For 19 crystals of space group P-42m, mean nearest-neighbour distance and formation energy were calculated with PET-OMAD-S in UPET. The table sums up what came out.

| crystal | mean nearest-neighbour distance (Å) | formation energy (eV/atom) |
|---|---|---|
| MgSn5As4 | 2.83 | 0.1181 |
| Y6AlInN8 | 2.15 | -1.2894 |
| Zn4TeSe2S | 2.41 | -0.6140 |
| LiVCu2S4 | 2.24 | -0.7958 |
| Al6GaBAs8 | 2.35 | -0.3044 |
| Al4Bi2SbAs | 2.59 | -0.0479 |
| Cd4TeSe2S | 2.60 | -0.5176 |
| YAl2GaN4 | 1.97 | -1.1254 |
| AlGa2InSb4 | 2.68 | -0.0993 |
| GeSnPb6 | 2.85 | 0.2413 |
| AlGaIn6Se8 | 2.66 | -0.4836 |
| ScAl2GaN4 | 1.94 | -1.2578 |
| AlGa6InN8 | 1.95 | -0.6214 |
| Al4SbAsN2 | 2.10 | -0.4691 |
| Mg3Sb2As2P2 | 2.66 | -0.0938 |
| Al2HgTe4 | 2.67 | -0.3260 |
| Si6GeSn | 2.40 | 0.0695 |
| NaCaYCu2S4 | 2.51 | -1.0495 |
| Al2GaInSb4 | 2.68 | -0.0994 |

Of all the crystals listed, GeSnPb6 has the largest mean nearest-neighbour distance (2.85 Å) and ScAl2GaN4 the smallest (1.94 Å). In most cases a higher formation energy goes along with a larger mean nearest-neighbour distance. Compare Al4SbAsN2 with NaCaYCu2S4: Al4SbAsN2 has the higher formation energy, -0.4691 eV/atom against -1.0495 eV/atom, and still its mean nearest-neighbour distance is smaller, 2.10 Å against 2.51 Å. A further case is Si6GeSn. With 0.0695 eV/atom, it has the higher formation energy compared with -0.3260 eV/atom for Al2HgTe4, yet its mean nearest-neighbour distance of 2.40 Å is smaller than the 2.67 Å found for Al2HgTe4. These results say nothing about whether each crystal can be made. A few of them exist only on paper.